# Crystals of space group P4/mmm, calculated mean nearest-neighbour distance and density

For 17 crystals of space group P4/mmm, the mean nearest-neighbour distance and density were computed at the r2SCAN+rVV10 level in VASP 6.6.1 and are listed here.

```
crystal	mean nearest-neighbour distance (Å)	density (g/cm³)
PtRh	2.73	17.1
TaRu	2.74	14.9
AlGaIr2	2.60	14.7
PdRh	2.72	12.2
NiRu	2.57	11.1
ThSc	3.39	8.1
ScAlRh2	2.68	7.8
Sb	3.06	6.9
SrMgTe2	3.19	4.7
Al2AsN	2.35	4.4
SrMgO2	2.40	4.3
SrMgSe2	2.96	4.3
ScMnS2	2.59	3.9
TiAl	2.81	3.9
Ca2SnPBr3	2.92	3.8
Mg2SeS	2.66	3.5
SrMgS2	2.84	3.2
```

The mean nearest-neighbour distance ranged from 2.35 Å for Al2AsN to 3.39 Å for ThSc. We found no clear connection between the mean nearest-neighbour distance and the density of these crystals. Although their mean nearest-neighbour distances were close, 2.57 Å for NiRu and 2.59 Å for ScMnS2, the density differed clearly: 11.1 g/cm³ against 3.9 g/cm³.